We calculated the ionisation energy and surface energy of 13 films that contain tellurium with PBEsol. The calculations used Quantum ESPRESSO. The table gives the results.

```
crystal            crystal structure    film  ionisation energy (eV)  surface energy (J/m²)
Sn2Pb3Te3Se2(010)               Imm2   6.3 Å                   4.002                   0.17
AgBiTeO(100)                  P4/nmm   4.1 Å                   4.239                   0.46
Pb5TeS4(110)                    I4/m  20.1 Å                   4.282                   0.35
LaSbTe(100)                   P4/nmm   8.7 Å                   4.345                   0.80
Pb4Te2SeS(010)                  C2/m   8.8 Å                   4.733                   0.34
BiSb3Te4Se2(010)                  Cm   4.2 Å                   4.826                   0.27
GeSnTeS(11-20)                   R3m   4.1 Å                   4.846                   0.24
CdHg4Te4Se(11-20)                R3m   4.6 Å                   5.113                   0.15
Cd3Hg2Te5(100)                 I-4m2   4.6 Å                   5.197                   0.20
Cd5TeSe2S2(100)                I-4m2   6.5 Å                   5.323                   0.37
CdHgTeS(11-20)                   R3m   8.7 Å                   5.352                   0.17
Cd4Te2SeS(11-20)                 R3m   6.6 Å                   5.464                   0.29
MgZnTe2(11-20)                   R3m   8.8 Å                   5.534                   0.32
```

The ionisation energy is highest for MgZnTe2(11-20), at 5.534 eV, and lowest for Sn2Pb3Te3Se2(010), at 4.002 eV. Here, knowing the surface energy says little about the ionisation energy. The 5 crystals that contain cadmium have a mean ionisation energy of 5.290 eV. The others have a mean of 4.601 eV.